For 19 crystals that contain hafnium, the table reports the density, formation energy and volume per atom. These are calculated values: VASP 6.6.1 was used with PBE+D3(BJ) throughout. The column with the mean atomic mass is derived from the formula of each crystal rather than calculated.

| crystal | structure | density (g/cm³) | formation energy (eV/atom) | volume per atom (Å³) | mean atomic mass (u) |
|---|---|---|---|---|---|
| HfTiBrCl7 | P1 | 3.45 | -1.7621 | 26.7 | 55.4 |
| ZrHfTiS6 | P3m1 | 4.59 | -1.5654 | 20.5 | 56.7 |
| ZrHfSnS6 | P3m1 | 4.88 | -1.2953 | 21.9 | 64.5 |
| Zr4HfTa3S16 | P3m1 | 5.42 | -1.4373 | 20.4 | 66.6 |
| Hf2SnS6 | P-3m1 | 5.64 | -1.3065 | 21.9 | 74.2 |
| Hf3SnS8 | P2/m | 5.75 | -1.3768 | 21.9 | 75.9 |
| HfSn3Se5S3 | Pm | 5.84 | -0.6600 | 24.3 | 85.5 |
| Hf2MoS6 | C2/m | 6.02 | -1.2938 | 19.8 | 71.7 |
| HfSn3Se8 | P2/m | 6.35 | -0.5793 | 25.4 | 97.2 |
| Hf2Sn2Te3Se2S3 | Pm | 6.40 | -0.7327 | 26.6 | 102.6 |
| HfSnTe3S | Pm | 6.75 | -0.6082 | 29.2 | 118.7 |
| HfSnSe4 | P-3m1 | 6.78 | -0.8473 | 25.0 | 102.2 |
| ZrHf2Se6 | C2/m | 7.01 | -1.3384 | 24.3 | 102.4 |
| HfTeS | P3m1 | 7.45 | -1.2426 | 25.1 | 112.7 |
| Hf2TiTe3Se3 | Cm | 7.46 | -1.0138 | 25.3 | 113.8 |
| HfTeS | P-3m1 | 7.56 | -1.0884 | 24.8 | 112.7 |
| Hf2VTe3Se3 | P3m1 | 7.64 | -0.8445 | 24.8 | 114.2 |
| HfPtSe2S2 | Pm | 7.87 | -0.8928 | 20.9 | 99.3 |
| HfPt3Se8 | C2/m | 8.86 | -0.5352 | 21.8 | 116.3 |

Crystals with a higher mean atomic mass mostly have a higher density as well, though not in every case. Compare HfSnTe3S with HfPtSe2S2. Although HfSnTe3S has the higher mean atomic mass (118.7 u, against 99.3 u for HfPtSe2S2), its density of 6.75 g/cm³ is lower than the 7.87 g/cm³ of HfPtSe2S2.

Although the atoms of HfSnTe3S are heavier, HfSnTe3S has the lower density. This is because each atom occupies more space: 29.2 Å³, compared with 20.9 Å³ in HfPtSe2S2. If the table is split into the 3 crystals that contain titanium and the rest, the mean density is 5.17 g/cm³ for the first group and 6.64 g/cm³ for the second. The density ranges from 3.45 g/cm³ for HfTiBrCl7 to 8.86 g/cm³ for HfPt3Se8.